We consider here 14 crystals of space group Imm2, whose volume per atom and Young's modulus were computed with SevenNet-l3i5 in SevenNet 0.13.0 and are listed in the table that follows.

```
crystal,volume per atom (Å³),Young's modulus (GPa)
AlIn2SbAs2,29.79,54
AlGa2Sb3,29.77,44
Ca3Al2GaSb,27.06,46
AlGa2As3,23.81,76
Zn5TeSe2S2,23.34,60
YNbO4,22.63,49
Al2Ga3As2P3,21.82,93
AlGa2P3,20.81,103
TiNbO4,18.56,59
ScNbFe2Mo2,15.58,108
CoCu3Ag,13.07,99
HfWGeSnO8,11.86,192
AlGa2N3,11.36,247
FeCoNi,10.94,183
```

- On the whole, crystals with a higher Young's modulus have a smaller volume per atom, though the tendency is not without exceptions.
- Compare AlIn2SbAs2 with Ca3Al2GaSb: the Young's modulus is higher for AlIn2SbAs2 (54 GPa, against 46 GPa), whereas the volume per atom is larger (29.79 Å³, against 27.06 Å³).
- At 247 GPa, the Young's modulus of AlGa2N3 is the highest in the table, whereas that of AlGa2Sb3, at 44 GPa, is the lowest.